Crystals that contain germanium: minimum direct gaps

This table contains 12 crystals that contain germanium. Their minimum direct gaps were not taken from experiment but calculated with revTPSS in VASP 6.6.1. Prior to these calculations, all structures were relaxed with PBEsol. The mean atomic mass listed in the table follows from the formula of each crystal rather than from the computed results.

| crystal | mean atomic mass (u) | minimum direct gap (eV) |
|---|---|---|
| Si2GeN4 (P2_1/m) | 26 | 3.9 |
| Ge2TeS (R3m) | 76 | 0.4 |
| HfGe2SnO8 (P2/m) | 48 | 1.6 |
| Si3Ge3N8 (P-6) | 30 | 3.3 |
| Ti3GeO8 (P3m1) | 29 | 3.7 |
| Sc2GeTe2Se2 (Imm2) | 82 | 0.3 |
| SiGeSn2O8 (Pm) | 39 | 1.7 |
| MgCdGe2P4 (I-4) | 51 | 1.5 |
| Si2GeO6 (C222) | 25 | 5.0 |
| GeO2 (rutile) | 35 | 1.8 |
| Ge5Te2Se2S (Cm) | 81 | 0.3 |
| GeSn2Te2Se (P3m1) | 107 | 0.2 |

Among the listed crystals, the minimum direct gap of Si2GeO6 is largest and that of GeSn2Te2Se is smallest, with 5.0 eV and 0.2 eV respectively. For most crystals in the table, a larger minimum direct gap is accompanied by a lower mean atomic mass. The average minimum direct gap differs between the 4 crystals that contain tellurium (0.3 eV) and the rest of the table (2.8 eV).